Using VASP with SCAN, the density of states near the Fermi level, formation energy, lattice parameter a and density were calculated for 7 crystals of space group Pm-3m that contain nitrogen, and the results are gathered in the table.

| crystal | DOS within 0.2 eV of the Fermi level (states/eV per atom) | formation energy (eV/atom) | a (Å) | density (g/cm³) |
|---|---|---|---|---|
| ZnCd3N | 0.4 | 0.535 | 4.5623 | 7.285 |
| Cr3GaN | 0.9 | -0.109 | 3.7871 | 7.329 |
| ZnNi3N | 0.6 | -0.166 | 3.7122 | 8.293 |
| Mg3ZnN | 0.3 | -0.441 | 4.2318 | 3.337 |
| Ta4CN3 | 0.4 | -0.840 | 4.4000 | 15.163 |
| V4CN3 | 0.8 | -0.987 | 4.1109 | 6.162 |
| Hf4CN3 | 0.3 | -1.797 | 4.5235 | 13.778 |

Among these crystals, ZnCd3N has the largest lattice parameter a at 4.5623 Å, while ZnNi3N has the smallest at 3.7122 Å. There is a general trend for the lattice parameter a to be smaller where the density of states near the Fermi level is higher. Not every crystal follows this pattern. Compare ZnCd3N and Mg3ZnN, whose density of states near the Fermi level values are 0.4 states/eV per atom and 0.3 states/eV per atom, respectively. Although the density of states near the Fermi level of ZnCd3N is higher, its lattice parameter a (4.5623 Å) is larger than that of Mg3ZnN (4.2318 Å).